Calculated minimum direct gap and volume per atom of crystals that contain gallium

For 9 crystals that contain gallium, the minimum direct gap and volume per atom were calculated with rSCAN, using VASP. The results are given in the following table. The mean atomic mass given in the table was not a result of the calculations but followed directly from the chemical formula.

```
crystal             minimum direct gap (eV)  mean atomic mass (u)  volume per atom (Å³)
ScGaIn2N4 (Pm)                         1.35                  50.0                14.204
AlGa2N3 (I-4m2)                        2.94                  34.7                11.044
GaAlP2 (P-4m2)                         1.98                  39.7                20.344
ScAlGa2N4 (Cmmm)                       1.03                  33.4                 9.606
Sc2GaInO6 (P-6m2)                      3.14                  37.0                12.016
AlGa2Sb3 (Imm2)                        0.82                  88.6                29.143
GaSb (zinc blende)                     0.36                  95.7                28.864
AlGa2N3 (P-3m1)                        3.25                  34.7                 8.983
AlGa2N3 (Imm2)                         2.98                  34.7                11.042
```

The minimum direct gap was largest for AlGa2N3 (P-3m1), at 3.25 eV, and smallest for GaSb, at 0.36 eV. A tendency was apparent for the volume per atom to be smaller in crystals whose minimum direct gap was larger. This did not hold for Sc2GaInO6 and ScAlGa2N4. The minimum direct gap of Sc2GaInO6, 3.14 eV, exceeded that of ScAlGa2N4, 1.03 eV, but the volume per atom of Sc2GaInO6 was larger, at 12.016 Å³ against 9.606 Å³.